Listed here are 13 crystals that contain tin together with their formation energy and band gap, which were obtained from rVV10 calculations in Quantum ESPRESSO.

| crystal | formation energy (eV/atom) | band gap (eV) |
|---|---|---|
| SnPbTeC (R3m) | 0.74 | 0.000 |
| Si3Ge2SnC2 (P3m1) | 0.21 | 0.000 |
| SiSn3 (P3m1) | 0.14 | 0.000 |
| GeSnTe3 (P2_1/c) | −0.09 | 0.175 |
| Ge4Sn4Te9S3 (P1) | −0.18 | 0.279 |
| Sn3Te2Se4 (P3m1) | −0.20 | 0.000 |
| Ge2Sn2Te3S3 (P2_1) | −0.28 | 0.316 |
| GeSnSe2 (Pmc2_1) | −0.37 | 0.644 |
| Ge2Sn2TeS5 (P2_1) | −0.42 | 1.142 |
| GeSnS3 (P2_1/c) | −0.52 | 1.189 |
| TiMo2Sn2S10 (P-3m1) | −0.70 | 0.000 |
| SnPb2I6 (P-3m1) | −0.96 | 1.780 |
| Hf3SnS8 (P-3m1) | −1.41 | 0.922 |

In most cases, a higher formation energy goes together with a smaller band gap. Compared with TiMo2Sn2S10, Ge4Sn4Te9S3 has a higher formation energy (−0.18 eV/atom vs. −0.70 eV/atom) and still a larger band gap (0.279 eV vs. 0.000 eV), contrary to the trend.